For 9 point defects in crystals that contain iodine I computed the defect formation energy, maximum shift of a host atom and outward shift of the neighbours with PBEsol. The calculations were carried out in VASP 6.6.1, and the table summarizes the results.

```
crystal      crystal structure                                                      defect  defect formation energy (eV)  max. shift of a host atom (Å)  mean outward shift of neighbours (Å)
CrH12IN4Cl2               C2/m                          N-on-Cl antisite, cell of 40 atoms                         2.559                          0.423                                  -0.2
Cs3Rb2I3Br2             I4/mmm  Br-on-I antisite (next to 2 Cs and 4 Rb), cell of 30 atoms                        -0.375                          0.173                                  -0.1
Cs2PdI6                  Fm-3m                                Cs vacancy, cell of 35 atoms                         4.052                          0.018                                   0.0
Cs2Mg2I3Br3              P-6m2                  Cs vacancy (site 2 of 2), cell of 29 atoms                         4.239                          0.071                                   0.0
Tl3IBr2                  P-6m2         Tl vacancy (next to 3 Br and 3 I), cell of 23 atoms                         1.593                          0.320                                   0.1
KNaI2                     R-3m                          K-on-Na antisite, cell of 28 atoms                        -0.350                          0.161                                   0.2
La2C2IBr                     –           La vacancy (5-fold site), sheet, cell of 23 atoms                         4.740                          0.300                                   0.2
MgScSe2I                 I-4m2                                 I vacancy, cell of 24 atoms                         3.025                          0.221                                   0.2
CsI                  rock salt                          Cs-on-I antisite, cell of 32 atoms                         1.519                          0.272                                   0.3
```

- I find the largest maximum shift of a host atom for the N-on-Cl antisite in CrH12IN4Cl2 (0.423 Å) and the smallest maximum shift of a host atom for the Cs vacancy in Cs2PdI6 (0.018 Å).
- The maximum shift of a host atom and the defect formation energy show no consistent relation across these crystals.
- Of the crystals in the table, 4 contain caesium. Their maximum shift of a host atom averages 0.134 Å, against 0.285 Å for all others.

The reported defect energies apply to neutral defects and use the pure elements as the source and sink of atoms.